## Computed gap between filled and empty levels and defect formation energy across point defects in crystals that contain selenium

Listed here are 6 point defects in crystals that contain selenium with their gap between filled and empty levels and defect formation energy, each obtained from a rev-vdW-DF2 calculation in Quantum ESPRESSO 7.5.

```
crystal      crystal structure                                                                          defect  gap between filled and empty levels (eV)  defect formation energy (eV)
MoTeSe                   P-6m2  Se-on-Te antisite, −0.75% biaxial strain in the (0001) plane, cell of 24 atoms                                      0.44                          -0.9
Bi2Sb2Te5Se                 Pm                     Bi-on-Sb antisite (next to 1 Se and 5 Te), cell of 30 atoms                                      0.26                          -0.3
WMoTe2Se2                 P3m1                                                H interstitial, cell of 25 atoms                                      0.00                           0.8
PdSeS                   P2_1/c                                             Pd-on-Se antisite, cell of 24 atoms                                      0.02                           1.1
GeSb2Se4                   R3m                                      Sb vacancy (site 1 of 2), cell of 27 atoms                                      0.00                           1.4
WMoSe4                    Pmmn                                               Mo interstitial, cell of 25 atoms                                      0.00                           3.3
```

Looking across the table, gap between filled and empty levels tends to fall as defect formation energy rises, although the trend is not strict. The trend does not hold for the Pd-on-Se antisite in PdSeS and the H interstitial in WMoTe2Se2. Although the Pd-on-Se antisite in PdSeS has the higher defect formation energy (1.1 eV against 0.8 eV), its gap between filled and empty levels is larger: 0.02 eV against 0.00 eV. Taking the 3 crystals that contain tellurium separately, their mean gap between filled and empty levels is 0.23 eV, and that of the others 0.01 eV. Defect energies are given for neutral defects, with atoms exchanged with the pure elements.